Below are 6 crystals of space group P6_3/mmc that contain selenium. Their mean nearest-neighbour distance, band gap and lattice parameter c come from calculations with optB88-vdW, run in CP2K.

| crystal | mean nearest-neighbour distance (Å) | band gap (eV) | c (Å) |
|---|---|---|---|
| InSe | 2.70 | 0.177 | 17.08 |
| GaInSe3 | 2.64 | 0.000 | 16.59 |
| LiTaSe2 | 2.65 | 0.705 | 13.60 |
| MoSe2 | 2.57 | 0.906 | 13.30 |
| WSe2 | 2.56 | 1.023 | 13.30 |
| RuSe2 | 2.53 | 0.000 | 12.17 |

We find no clear trend connecting lattice parameter c and band gap for these crystals.